Below are the density of states near the Fermi level, surface energy and work function of 13 films with (110) faces. All values were calculated with PBEsol using VASP 6.6.1.

| crystal | crystal structure | film | DOS within 0.2 eV of the Fermi level (states/eV per atom) | surface energy (J/m²) | work function (eV) |
|---|---|---|---|---|---|
| BaHg(110) | CsCl type | 14.4 Å | 0.799 | 0.5 | 2.6 |
| MgCuBi(110) | half-Heusler | 9.0 Å | 0.200 | 0.7 | 3.9 |
| SrPdPtAs2(110) | P4/nmm | 8.9 Å | 0.450 | 0.8 | 4.0 |
| LiGa2Ir(110) | Heusler | 6.4 Å | 0.369 | 1.2 | 4.4 |
| HfTi2CN2(110) | I4/mmm | 6.6 Å | 0.280 | 1.4 | 3.1 |
| MnNi2Ge(110) | Heusler | 6.1 Å | 0.584 | 1.6 | 4.7 |
| Ta4SeS(110) | P4mm | 7.1 Å | 0.767 | 1.7 | 4.2 |
| ZnCo2Ge(110) | Heusler | 4.0 Å | 1.491 | 1.7 | 4.8 |
| TaVC2(110) | P4/mmm | 4.3 Å | 0.478 | 1.8 | 3.6 |
| PdPt(110) | P4/mmm | 5.8 Å | 1.907 | 2.1 | 5.5 |
| TaAlRu2(110) | P4/mmm | 4.4 Å | 0.929 | 2.6 | 4.7 |
| V(110) | bcc | 12.6 Å | 1.625 | 2.7 | 4.9 |
| TaC(110) | rock salt | 9.4 Å | 0.378 | 3.5 | 4.1 |

The highest density of states near the Fermi level in the table belongs to PdPt(110) (1.907 states/eV per atom), the lowest to MgCuBi(110) (0.200 states/eV per atom). Where the density of states near the Fermi level is higher, the work function tends to be larger too. Against the tendency, BaHg(110) has a higher density of states near the Fermi level than LiGa2Ir(110) (0.799 states/eV per atom against 0.369 states/eV per atom) and still a work function that is smaller, 2.6 eV against 4.4 eV. Density of states near the Fermi level averages 0.379 states/eV per atom among the 3 crystals that contain carbon and 0.912 states/eV per atom among the others.